Maximum gap near the Fermi level and substitution energy in a set of silver-doped crystals

Here we look at 7 silver-doped crystals. Their maximum gap near the Fermi level and substitution energy were calculated with PBEsol in the unnamed code and are given in the table.

| crystal | crystal structure | defect | max. gap near the Fermi level (eV) | substitution energy (eV) |
|---|---|---|---|---|
| ZnCd2Te3 | Imm2 | Ag-doped, cell of 30 atoms | 0.72 | 1.176 |
| BeCdGe2P4 | I-4 | Ag-doped, cell of 40 atoms | 0.79 | 0.937 |
| ZnGeP2 | I-42d | Ag-doped, cell of 40 atoms | 0.94 | 1.424 |
| BaTiO3 | Amm2 | Ag-doped, cell of 40 atoms | 1.42 | 10.685 |
| ZnS | zinc blende | Ag-doped, cell of 54 atoms | 1.83 | 2.357 |
| LaAlO3 | R-3c | Ag-doped, cell of 40 atoms | 2.82 | 9.844 |
| Cs3RbF4 | Pm-3m | Ag-doped, cell of 32 atoms | 3.63 | 3.907 |

- On the whole, the substitution energy goes up with the maximum gap near the Fermi level: where the maximum gap near the Fermi level is larger, the substitution energy tends to be higher too.
- Ag-doped Cs3RbF4 and Ag-doped BaTiO3 go against this. Although Ag-doped Cs3RbF4 has the larger maximum gap near the Fermi level of the two, 3.63 eV against 1.42 eV, its substitution energy is lower, 3.907 eV against 10.685 eV.
- Among the crystals that contain zinc, 3 in all, the mean substitution energy is 1.652 eV, while the remaining crystals average 6.343 eV.
- The substitution energy spans from 0.937 eV for Ag-doped BeCdGe2P4 to 10.685 eV for Ag-doped BaTiO3.

The defect energies are for neutral defects, with atoms exchanged with the pure elements.